## Table: distance to the site's neighbours, density of states near the Fermi level and change in volume per atom of point defects in crystals that contain nickel

Calculated values of distance to the site's neighbours, density of states near the Fermi level and change in volume per atom for 13 point defects in crystals that contain nickel are given below. All runs used PBEsol in the unnamed plane-wave code.

```
crystal,crystal structure,defect,mean distance to neighbours (Å),DOS within 0.4 eV of the Fermi level (states/eV per atom),change in volume (%)
Ni2CuAu3Sn2,Amm2,"Co-doped, cell of 32 atoms",2.639,0.6,-0.494
Mn2CoNiP2,P2_1/m,12.5% Fe,2.591,0.6,-0.431
CoNi3Si4,Pm,"Fe-doped, +2% biaxial strain in the (100) plane, cell of 32 atoms",2.459,0.3,-0.041
NbAl2Ni,I-4m2,11.1% Ta,2.718,0.8,-0.035
Ta2Ni3,P4/nmm,"Nb-doped, cell of 40 atoms",2.578,0.5,0.036
Ta2Ni,I4/mcm,"Mn-doped, cell of 24 atoms",2.568,0.9,0.131
Co3NiB2,Cmmm,"Ga-doped, cell of 36 atoms",2.472,0.9,0.851
NiSi,P2_13,"Ge-doped, cell of 32 atoms",2.455,0.4,0.870
Al4Ni3,C2/m,8.33% Pd,2.684,0.3,1.463
NiPdSiGe,Pmc2_1,"Pt-doped, cell of 32 atoms",2.490,0.3,1.592
NiPd,C2/m,8.33% Ag,2.674,1.4,2.095
MnNiP,P-62m,11.1% Pt,2.344,0.6,2.675
Ni3PdSi4,Pm,16.7% Zn,2.592,0.3,3.326
```

No clear relation between the density of states near the Fermi level and the distance to the site's neighbours was seen in this table. Of the crystals in the table, NbAl2Ni with 11.1% Ta had the largest distance to the site's neighbours (2.718 Å) and MnNiP with 11.1% Pt the smallest distance to the site's neighbours (2.344 Å).